### Calculated band gap and surface energy of films that contain indium

Here are 14 films that contain indium with their band gap and surface energy. Every value was computed with PBE, and the runs were done in the unnamed code.

| crystal | crystal structure | film | band gap (eV) | surface energy (J/m²) |
|---|---|---|---|---|
| Ga2InSbAs2(11-20) | P3m1 | 4.3 Å | 1.308 | 0.35 |
| In2WO6(001) | P4_2/mnm | 14.5 Å | 1.272 | 1.10 |
| GaInAsP(11-20) | R3m | 8.3 Å | 1.203 | 0.55 |
| Sc3InN4(110) | P4/mmm | 6.8 Å | 1.082 | 1.02 |
| Al3InSb2P2(010) | Cm | 10.6 Å | 0.857 | 0.55 |
| Al3In2Sb5(11-20) | R3m | 9.0 Å | 0.838 | 0.42 |
| AlIn4Sb3As2(11-20) | R3m | 9.0 Å | 0.776 | 0.37 |
| In2PN(11-20) | P3m1 | 7.8 Å | 0.646 | 0.37 |
| Y2ScInN4(100) | I4/mmm | 11.9 Å | 0.342 | 0.86 |
| GaInSb2(11-20) | R3m | 6.8 Å | 0.184 | 0.39 |
| GaIn4Bi5(100) | I-4m2 | 7.2 Å | 0.000 | 0.27 |
| YScInN3(100) | Imm2 | 5.0 Å | 0.000 | 2.21 |
| AlIn6(110) | C2/m | 9.6 Å | 0.000 | 0.32 |
| In3Ni2(0001) | P-3m1 | 16.1 Å | 0.000 | 1.01 |

There is no clear link between the band gap and the surface energy in these results. Splitting the table helps here: crystals that contain arsenic (3 of them) average 1.096 eV in band gap, the remaining ones 0.475 eV.